This screening covered 6 crystals of three elements. Their density of states near the Fermi level and maximum atomic spin moment were computed with PBE in CP2K and are collected in the table. The structures were not relaxed with the method used for these calculations. They come from an earlier relaxation with rev-vdW-DF2. The mean atomic mass column needs no calculation, since it is fixed by the formula of each crystal.

| crystal | mean atomic mass (u) | DOS within 0.2 eV of the Fermi level (states/eV per atom) | max. spin moment of an atom (μB) |
|---|---|---|---|
| Mn3GeO4 (Cm) | 37.68 | 0.4 | 4.6 |
| CrRuCl6 (R3) | 45.72 | 0.8 | 3.1 |
| MnFeSe2 (P-4m2) | 67.18 | 0.6 | 2.3 |
| ReSnSe4 (P-3m1) | 103.47 | 0.5 | 1.1 |
| CuSn3O4 (P4/mmm) | 60.46 | 0.2 | 0.5 |
| MoPF (P-6m2) | 48.64 | 1.0 | 0.0 |

The density of states near the Fermi level ranges from 0.2 states/eV per atom for CuSn3O4 to 1.0 states/eV per atom for MoPF. We see no consistent pattern linking density of states near the Fermi level to maximum atomic spin moment among these crystals.